### Volume per atom, density of states near the Fermi level and formation energy, calculated for crystals of space group R3m

Calculated with PBE in VASP 6.6.1, the volume per atom, density of states near the Fermi level and formation energy of 10 crystals of space group R3m are listed here. With PBE, volumes usually come out slightly too large and densities slightly too low. Not all of these crystals are necessarily possible to make, which these calculations cannot show, and some exist only on paper.

\begin{tabular}{lrrr}
\hline
crystal & volume per atom (Å³) & DOS within 0.2 eV of the Fermi level (states/eV per atom) & formation energy (eV/atom) \\
\hline
SnSb7 & 31.620 & 0.332 & 0.01 \\
MgGeAsP & 24.524 & 0.342 & -0.11 \\
GaAg3Pd3Sb & 17.322 & 0.350 & -0.13 \\
Cu5SeS4 & 18.345 & 0.851 & -0.16 \\
NbVSiC & 12.978 & 0.916 & -0.43 \\
AlB4PN4 & 8.020 & 0.035 & -0.64 \\
Hf3C2 & 15.062 & 0.452 & -0.81 \\
LuYBiP & 25.995 & 0.268 & -1.18 \\
GaInCuO4 & 12.066 & 0.304 & -1.32 \\
LiZrS2 & 18.240 & 0.382 & -1.52 \\
\hline
\end{tabular}

Across these crystals, formation energy and density of states near the Fermi level appear unrelated. Of all entries, NbVSiC has the highest density of states near the Fermi level (0.916 states/eV per atom) and AlB4PN4 the lowest (0.035 states/eV per atom).